# Computed mean nearest-neighbour distance, density of states near the Fermi level, density and formation energy for crystals that contain calcium

The entries in the table are the mean nearest-neighbour distance, density of states near the Fermi level, density and formation energy of 12 crystals that contain calcium, computed with PBE in Quantum ESPRESSO.

| crystal | mean nearest-neighbour distance (Å) | DOS within 0.2 eV of the Fermi level (states/eV per atom) | density (g/cm³) | formation energy (eV/atom) |
|---|---|---|---|---|
| CaMgTa2N4 (I-4m2) | 2.204 | 0.28 | 8.960 | -1.040 |
| CaOsSO2 (P4/mmm) | 2.229 | 0.42 | 6.223 | -1.244 |
| Ca2TaBiO6 (P4/mmm) | 2.227 | 0.10 | 6.164 | -2.140 |
| SrCaHfAlO6 (F-43m) | 2.091 | 0.46 | 5.780 | -2.913 |
| SrCaRu2O6 (P4/mmm) | 2.129 | 0.41 | 5.761 | -1.718 |
| SrCaCu2Se4 (P4/mmm) | 2.638 | 0.31 | 4.901 | -0.934 |
| CaZrSi2Ge2 (Imm2) | 2.592 | 0.44 | 4.532 | -0.282 |
| CaAl2SiPb (P3m1) | 2.698 | 0.25 | 4.478 | -0.140 |
| Ba3Ca (Fm-3m) | 4.207 | 1.65 | 3.275 | 0.028 |
| Ca2SbPS6 (Fm-3m) | 2.530 | 0.47 | 3.155 | -0.555 |
| CaSi (rock salt) | 3.025 | 1.95 | 2.046 | 0.211 |
| CaLi5 (P6/mmm) | 3.010 | 0.60 | 0.847 | 0.019 |

If the crystals are compared in pairs, the one with the higher formation energy mostly has the larger mean nearest-neighbour distance too. The trend does not hold for CaMgTa2N4 and CaOsSO2. With -1.040 eV/atom, CaMgTa2N4 has the higher formation energy (against -1.244 eV/atom for CaOsSO2), but its mean nearest-neighbour distance is smaller: 2.204 Å against 2.229 Å. The mean nearest-neighbour distance ranges from 2.091 Å for SrCaHfAlO6 to 4.207 Å for Ba3Ca.